Calculated gap between filled and empty levels, maximum atomic spin moment and defect formation energy for point defects in crystals that contain fluorine

I calculated the gap between filled and empty levels, maximum atomic spin moment and defect formation energy of 8 point defects in crystals that contain fluorine with r2SCAN, using VASP 6.6.1, and the table lists the results.

```
crystal     crystal structure                               defect  gap between filled and empty levels (eV)  max. spin moment of an atom (μB)  defect formation energy (eV)
MoBiF6                    R-3  Bi-on-Mo antisite, cell of 32 atoms                                       2.3                             2.587                         0.313
LiF                 rock salt     F interstitial, cell of 33 atoms                                       2.2                             0.431                         8.521
RbAsF6                    R-3          F vacancy, cell of 23 atoms                                       1.6                             0.294                         4.203
K2GeF6                  P-3m1          F vacancy, cell of 26 atoms                                       1.6                             0.344                         5.308
RbBe2BO3F2                R32          F vacancy, cell of 35 atoms                                       1.1                             0.150                         7.027
RbMgF3       cubic perovskite         Rb vacancy, cell of 39 atoms                                       0.0                             0.044                         7.314
ZnF2                 P4_2/mnm         Zn vacancy, cell of 23 atoms                                       0.0                             0.176                         0.830
KMgF3        cubic perovskite         Mg vacancy, cell of 39 atoms                                       0.0                             0.224                        14.173
```

Of the crystals listed, the Bi-on-Mo antisite in MoBiF6 has the largest maximum atomic spin moment, 2.587 μB, and the Rb vacancy in RbMgF3 the smallest, 0.044 μB. I see a general tendency for the maximum atomic spin moment to be larger in crystals whose gap between filled and empty levels is larger. Compare the F vacancy in RbBe2BO3F2 and the Mg vacancy in KMgF3. Although the gap between filled and empty levels of the F vacancy in RbBe2BO3F2 (1.1 eV) is larger than that of the Mg vacancy in KMgF3 (0.0 eV), the maximum atomic spin moment of the F vacancy in RbBe2BO3F2 (0.150 μB) is smaller than that of the Mg vacancy in KMgF3 (0.224 μB). I treat the defects as neutral and take their energies for atoms exchanged with the pure elements.